# Crystals of space group I4/mmm and their bulk modulus, elastic constant C33 and elastic constant C13

Below are the bulk modulus, elastic constant C33 and elastic constant C13 of 16 crystals of space group I4/mmm. All values come from PET-OMat-S calculations run in UPET 0.3.1.

| crystal | bulk modulus (GPa) | C33 (GPa) | C13 (GPa) |
|---|---|---|---|
| Zr2Nb3N5 | 265.36 | 516.3 | 139.1 |
| Zr7HfN8 | 239.93 | 489.9 | 115.2 |
| NiW2 | 251.97 | 392.9 | 202.9 |
| Sc4InN5 | 184.34 | 313.4 | 110.8 |
| NiAgRu2 | 206.24 | 248.9 | 170.6 |
| YAg2B2C | 128.62 | 235.0 | 80.5 |
| TaGa3 | 130.38 | 233.0 | 66.1 |
| GdV2Ge2 | 112.33 | 219.0 | 76.3 |
| ThGa2Ru2 | 137.15 | 213.1 | 95.4 |
| ThAl8Pd4 | 121.40 | 212.0 | 69.2 |
| MnNi2Cu2 | 127.20 | 202.7 | 129.7 |
| ZrAgGe | 107.86 | 174.7 | 57.9 |
| Fe2NiPt | 81.29 | 167.2 | 18.7 |
| SrVP2 | 72.99 | 136.6 | 47.1 |
| TiGa5Fe2 | 105.25 | 122.6 | 80.6 |
| Ca2ZnP2 | 41.38 | 107.1 | 11.0 |

Looking across the table, elastic constant C33 and bulk modulus tend to rise together, although the trend is not strict. The trend does not hold for YAg2B2C and ThGa2Ru2. Although YAg2B2C has the higher elastic constant C33 (235.0 GPa against 213.1 GPa), its bulk modulus is lower: 128.62 GPa against 137.15 GPa. On average, the bulk modulus comes to 229.88 GPa for the 3 crystals that contain nitrogen, against 124.93 GPa for the rest. The highest bulk modulus in the table belongs to Zr2Nb3N5, at 265.36 GPa, and the lowest to Ca2ZnP2, at 41.38 GPa.